**Computed elastic constant C44 and elastic constant C12: crystals that contain magnesium**

For this exercise we took 11 crystals that contain magnesium and calculated their elastic constant C44 and elastic constant C12 with PET-OMAD-S, using UPET. The results are in the table. We did not calculate the mean atomic mass. It came straight from the formula of each crystal.

```
crystal           structure  C44 (GPa)  mean atomic mass (u)  C12 (GPa)
MgAl2           cubic Laves      19.16                  26.1         56
CaMg14Ta              P-6m2      19.27                  35.1         36
MgTlH3     cubic perovskite      22.35                  46.3         27
MgCdSeS                 R3m      36.61                  61.9         44
MgGeSbP                 R3m      13.15                  62.4         70
MgSnSeS                 R3m      40.66                  63.5         40
MgCd2SeS2              P3m1      13.76                  65.4         44
Mg2HgAsP               P3m1      24.44                  71.0         58
Mg6HgTe7                R3m       8.05                  88.5         34
MgHgPtSi             P6_3mc      38.48                 112.0        111
MgAgHgSn              F-43m       2.78                 112.9         70
```

Sorting the crystals by elastic constant C44 did not put the mean atomic mass in any clear order. The mean elastic constant C44 was 30.34 GPa for the 3 crystals that contain selenium and 18.46 GPa for all the others. Of all the crystals, MgSnSeS had the highest elastic constant C44 (40.66 GPa), while MgAgHgSn had the lowest (2.78 GPa).